Calculated electron affinity, energy above the bulk and band gap of single layers

Listed below are the electron affinity, energy above the bulk and band gap of 14 single layers. All values were obtained from rev-vdW-DF2 calculations in Quantum ESPRESSO.

\begin{tabular}{lrrr}
\hline
crystal & electron affinity (eV) & energy above the bulk (J/m²) & band gap (eV) \\
\hline
ZrHf4Se10 & 5.252 & 0.307 & 0.536 \\
SnTe & 4.127 & 0.279 & 0.660 \\
TlAuI4 & 5.427 & 0.214 & 0.697 \\
As2Se3 & 4.611 & 0.400 & 0.747 \\
Hf3TiS8 & 5.645 & 0.328 & 0.770 \\
Mg2Al2Se5 & 3.795 & 0.242 & 1.391 \\
Ga2SeS & 4.104 & 0.247 & 2.099 \\
SnPb2O3 & 2.426 & 0.325 & 2.239 \\
CdI2 & 4.115 & 0.213 & 2.335 \\
PbHClO & 2.737 & 0.441 & 3.410 \\
HfSnO3 & 2.124 & 0.186 & 3.556 \\
BaSn2PbF8 & 1.950 & 0.328 & 4.300 \\
ZrSnF6 & 2.250 & 0.413 & 4.884 \\
CaCl2 & 2.612 & 0.171 & 5.743 \\
\hline
\end{tabular}

Crystals with a larger band gap tend to have a smaller electron affinity, although not without exception. One deviation concerns Hf3TiS8 and SnTe: with 0.770 eV against 0.660 eV, Hf3TiS8 has the larger band gap, yet its electron affinity, 5.645 eV, is larger than the 4.127 eV of SnTe. CaCl2 and HfSnO3 also depart from the trend. CaCl2 has the larger band gap (5.743 eV against 3.556 eV) but the larger electron affinity (2.612 eV against 2.124 eV). Hf3TiS8 has the largest electron affinity of all entries, 5.645 eV, while BaSn2PbF8 has the smallest electron affinity, 1.950 eV. Averaged over the 5 crystals that contain tin, the electron affinity is 2.575 eV, while the other crystals give a mean of 4.255 eV.